Distance to the site's neighbours and change in volume per atom of point defects in crystals that contain titanium

This table collects distance to the site's neighbours and change in volume per atom for 10 point defects in crystals that contain titanium, each calculated with SevenNet-0 in SevenNet.

\begin{tabular}{lrrrr}
\hline
crystal & crystal structure & defect & mean distance to neighbours (Å) & change in volume (\%) \\
\hline
TiFe & CsCl type & Ru-doped, cell of 32 atoms & 2.618 & 0.896 \\
TiTaAl6 & Cmmm & In-doped, cell of 32 atoms & 2.905 & 1.417 \\
TiAlO3 & R-3 & Zr-doped, cell of 40 atoms & 2.130 & 1.745 \\
ZrHfTiN3 & P3m1 & F-doped, cell of 24 atoms & 2.424 & 0.871 \\
TiZn2Pd & P4/mmm & 6.25\% In & 2.934 & 1.926 \\
HfTi3Si8 & C222 & As-doped, cell of 36 atoms & 2.746 & 0.476 \\
TiTaNbAl9 & Fmm2 & 11.1\% In & 2.886 & 2.978 \\
TiO2 & Fd-3m & N-doped, cell of 24 atoms & 1.826 & 1.209 \\
Sr3Ti2O7 & I4/mmm & Ta-doped, cell of 24 atoms & 1.997 & 2.182 \\
TiPt3 & P6\_3/mmc & V-doped, cell of 32 atoms & 2.783 & -0.188 \\
\hline
\end{tabular}

Distance to the site's neighbours does not follow change in volume per atom in any clear way here. The largest change in volume per atom in the table belongs to TiTaNbAl9 with 11.1% In, at 2.978 %, and the smallest to V-doped TiPt3, at -0.188 %.